What follows is a table of density and volume per atom for 8 crystals of the WC type, computed with PBE+D3(BJ) in the unnamed code. The column for mean atomic mass doesn't depend on the calculations at all, only on the formula.

<table>
<tr><th>crystal</th><th>density (g/cm³)</th><th>volume per atom (Å³)</th><th>mean atomic mass (u)</th></tr>
<tr><td>CsLi</td><td>2.1</td><td>56.16</td><td>69.92</td></tr>
<tr><td>TiAl</td><td>3.9</td><td>15.97</td><td>37.42</td></tr>
<tr><td>TiS</td><td>4.7</td><td>14.25</td><td>39.96</td></tr>
<tr><td>YTe</td><td>6.3</td><td>28.45</td><td>108.25</td></tr>
<tr><td>CoO</td><td>6.7</td><td>9.23</td><td>37.47</td></tr>
<tr><td>MoP</td><td>7.5</td><td>14.06</td><td>63.46</td></tr>
<tr><td>TaN</td><td>15.1</td><td>10.70</td><td>97.48</td></tr>
<tr><td>WC</td><td>15.7</td><td>10.33</td><td>97.93</td></tr>
</table>

CsLi has the largest volume per atom here (56.16 Å³), and CoO the smallest (9.23 Å³). Crystals with a higher density mostly have a smaller volume per atom, though not in every case.

An exception shows up with TaN, whose density of 15.1 g/cm³ is higher than that of CoO (6.7 g/cm³). Its volume per atom, 10.70 Å³, is nonetheless larger than the 9.23 Å³ of CoO. The reason TaN is denser than CoO despite its larger volume per atom is the mean atomic mass, 97.48 u for TaN against 37.47 u for CoO. Since density is that mass divided by the volume per atom, this difference outweighs the larger volume.